# Summary of band gap, ionisation energy and electron affinity for films with (11-20) faces that contain hydrogen

Listed here are 6 films with (11-20) faces that contain hydrogen with their band gap, ionisation energy and electron affinity, all calculated at the PBE level using VASP 6.6.1. The crystal structures had been relaxed beforehand with PBEsol.

<table>
<tr><th>crystal</th><th>crystal structure</th><th>film</th><th>band gap (eV)</th><th>ionisation energy (eV)</th><th>electron affinity (eV)</th></tr>
<tr><td>AlH3(11-20)</td><td>R-3c</td><td>11.0 Å</td><td>2.1</td><td>6.6</td><td>4.50</td></tr>
<tr><td>AgHF2(11-20)</td><td>R-3m</td><td>5.6 Å</td><td>2.0</td><td>5.9</td><td>3.83</td></tr>
<tr><td>Na2HCl(11-20)</td><td>R-3m</td><td>3.7 Å</td><td>3.5</td><td>4.9</td><td>1.40</td></tr>
<tr><td>BaAlSiH(11-20)</td><td>P3m1</td><td>10.8 Å</td><td>0.5</td><td>3.7</td><td>3.21</td></tr>
<tr><td>Sr2PH(11-20)</td><td>P3m1</td><td>6.6 Å</td><td>1.1</td><td>3.2</td><td>2.11</td></tr>
<tr><td>Y2H2C(11-20)</td><td>P-3m1</td><td>7.3 Å</td><td>0.1</td><td>2.4</td><td>2.26</td></tr>
</table>

The band gap ranges from 0.1 eV for Y2H2C(11-20) to 3.5 eV for Na2HCl(11-20). In most cases a crystal with a larger band gap also has a higher ionisation energy. One exception is Na2HCl(11-20), whose band gap of 3.5 eV is larger than the 2.1 eV of AlH3(11-20), whilst its ionisation energy, 4.9 eV, is lower than 6.6 eV.